### Point defects in crystals that contain tellurium: density of states near the Fermi level and substitution energy

The density of states near the Fermi level and substitution energy given here for 13 point defects in crystals that contain tellurium were calculated, with PBEsol as the method and VASP as the code.

\begin{tabular}{lrrrr}
\hline
crystal & crystal structure & defect & DOS within 0.4 eV of the Fermi level (states/eV per atom) & substitution energy (eV) \\
\hline
CdSiTeC & P3m1 & B-doped, cell of 36 atoms & 0.230 & 0.2 \\
AgInTe2 & R-3m & Mg-doped, cell of 28 atoms & 0.487 & -0.6 \\
Sb3Te2 & R-3m & Se-doped, cell of 65 atoms & 0.498 & -0.2 \\
Hg2TeS & R3m & P-doped, cell of 28 atoms & 0.210 & 0.7 \\
Cd3Te2Se & C2 & Bi-doped, cell of 24 atoms & 0.153 & 1.8 \\
PtTeSe & Cm & S-doped, cell of 27 atoms & 0.361 & 0.2 \\
MnTe & Cmcm & I-doped, cell of 32 atoms & 0.614 & 0.3 \\
NiTeSe & P3m1 & S-doped, cell of 27 atoms & 0.483 & 0.0 \\
ScTe & NiAs type & Bi-doped, cell of 36 atoms & 0.771 & 3.4 \\
ThBaTe4 & C2/m & S-doped, cell of 36 atoms & 0.195 & -0.2 \\
Zr6FeTe2 & P-62m & Br-doped, cell of 27 atoms & 0.858 & 1.2 \\
GeSb2Te4 & R-3m & As-doped, cell of 28 atoms & 0.391 & 0.0 \\
In2TeSe & R-3m & Cl-doped, cell of 28 atoms & 0.469 & -0.2 \\
\hline
\end{tabular}

Sorting by the substitution energy does not put the density of states near the Fermi level in any recognisable order here. The highest density of states near the Fermi level belongs to Br-doped Zr6FeTe2, at 0.858 states/eV per atom. The lowest belongs to Bi-doped Cd3Te2Se, at 0.153 states/eV per atom. For the defect energies, the defects are taken as neutral and the atoms are exchanged with the pure elements.